### Films that contain sodium: density of states near the Fermi level and work function

Calculated values of density of states near the Fermi level and work function are given below for 6 films that contain sodium. All were obtained with PBEsol using GPAW 26.7.0. Prior to these calculations, all structures were relaxed using PBE.

| crystal | film | DOS within 0.2 eV of the Fermi level (states/eV per atom) | work function (eV) |
|---|---|---|---|
| Na3Y3Zn2InAg3(110) | 8 Å, Zn at the surface | 0.853 | 3.208 |
| Na3Y3InCd2Ag3(110) | 8 Å, Cd at the surface | 0.803 | 3.260 |
| Na3Y3InTl2Ag3(110) | 8 Å, Tl at the surface | 0.816 | 3.423 |
| NaYInAg(110) | 8 Å, In at the surface | 0.750 | 3.430 |
| NaHg2(10-10) | 14 Å, Hg at the surface | 0.406 | 3.941 |
| Na3In2Hg4(10-10) | 14 Å, In at the surface | 0.471 | 3.961 |

Of all entries, the density of states near the Fermi level is highest for Na3Y3Zn2InAg3(110) (0.853 states/eV per atom) and lowest for NaHg2(10-10) (0.406 states/eV per atom). Where the density of states near the Fermi level is higher, the work function is, as a rule, smaller. This tendency is not followed by Na3Y3InTl2Ag3(110) and Na3Y3InCd2Ag3(110). Although Na3Y3InTl2Ag3(110) has the higher density of states near the Fermi level (0.816 states/eV per atom against 0.803 states/eV per atom), its work function is larger (3.423 eV against 3.260 eV).